We calculated the lattice parameter c and formation energy of 7 crystals with the rutile structure that contain oxygen with SCAN in VASP. The table gives the values.

| crystal | c (Å) | formation energy (eV/atom) |
|---|---|---|
| HfO2 | 3.194 | -3.884 |
| SiO2 | 2.670 | -2.963 |
| WO2 | 2.659 | -1.979 |
| IrO2 | 3.166 | -0.938 |
| GeO2 | 2.887 | -1.873 |
| RuO2 | 3.111 | -1.236 |
| SnO2 | 3.198 | -1.935 |

Within this set, knowing the lattice parameter c of a crystal said little about its formation energy. For SiO2 -2.963 eV/atom, GeO2 -1.873 eV/atom, SnO2 -1.935 eV/atom, which differed only in one element taken from further down the same group, the formation energy did not rise or fall consistently.